The table below gives the density of states near the Fermi level and maximum atomic spin moment of 14 point defects in crystals that contain copper, as calculated with r2SCAN in the unnamed code. Structural relaxation had been carried out beforehand with PBE.

| crystal | crystal structure | defect | DOS within 0.4 eV of the Fermi level (states/eV per atom) | max. spin moment of an atom (μB) |
|---|---|---|---|---|
| Cu2As2O7 | C2 | 25% Ag | 0.04 | 0.71 |
| Al2CuIr | Cmme | Fe-doped, cell of 32 atoms | 0.12 | 3.11 |
| AlCu | C2/m | Fe-doped, cell of 30 atoms | 0.24 | 2.86 |
| Al2CoCu | P4/mmm | Al-on-Cu antisite, cell of 32 atoms | 0.24 | 0.81 |
| Be3CuO4 | Amm2 | N-doped, cell of 32 atoms | 0.25 | 0.70 |
| FeCu2GeS4 | I-42m | Fe-on-Ge antisite, cell of 32 atoms | 0.26 | 3.51 |
| Zn2NiCu | Pmmm | Fe-doped, −2.4% biaxial strain in the (010) plane, cell of 32 atoms | 0.38 | 2.75 |
| MnCuAs | Pnma | Cu-on-As antisite, cell of 24 atoms | 0.40 | 4.07 |
| Cd2Co3Cu3N2 | P-4m2 | 16.7% Mn | 0.40 | 2.85 |
| Al7Co4Cu3 | P3m1 | 11.1% Cd | 0.43 | 1.84 |
| Zr2Co6Cu6P7 | Pm | 14.3% C | 0.44 | 1.19 |
| In2CuO4 | spinel | Cu vacancy, cell of 27 atoms | 0.44 | 0.87 |
| FeCuSeO | P3m1 | 25% Cl | 0.49 | 3.46 |
| Co2Cu | I4/mmm | Cu-on-Co antisite, cell of 27 atoms | 0.74 | 1.91 |

Of all crystals listed, the Cu-on-Co antisite in Co2Cu has the highest density of states near the Fermi level, at 0.74 states/eV per atom, and Cu2As2O7 with 25% Ag the lowest, at 0.04 states/eV per atom. No clear relation between the density of states near the Fermi level and the maximum atomic spin moment can be seen in this table.